We look at 6 point defects in crystals that contain platinum in this table. The maximum shift of a host atom and defect formation energy were calculated with PET-OMat-S, using UPET.

| crystal | crystal structure | defect | max. shift of a host atom (Å) | defect formation energy (eV) |
|---|---|---|---|---|
| Pt8Si5Ge3 | Pm | Pt vacancy (site 1 of 6), cell of 31 atoms | 0.29 | 1.8 |
| AlPt3 | I4/mcm | Pt vacancy (site 1 of 2), cell of 31 atoms | 0.08 | 1.6 |
| TiPt8 | I4/mmm | Ti-on-Pt antisite (next to 11 Pt and 1 Ti), cell of 27 atoms | 0.10 | 1.6 |
| CdPt3 | Cu3Au type | Cd vacancy, cell of 31 atoms | 0.09 | 1.1 |
| MnPtSb | half-Heusler | Sb-on-Mn antisite, cell of 24 atoms | 0.09 | 0.7 |
| Ni3PtSi4 | Pmc2_1 | Pt interstitial, cell of 33 atoms | 2.36 | 0.4 |

Of all crystals here, the Pt interstitial in Ni3PtSi4 has the largest maximum shift of a host atom: 2.36 Å. The Pt vacancy in AlPt3 has the smallest maximum shift of a host atom: 0.08 Å. In this table, the defect formation energy and the maximum shift of a host atom show no clear relation.

The defect energies are for neutral defects, with atoms exchanged with the pure elements.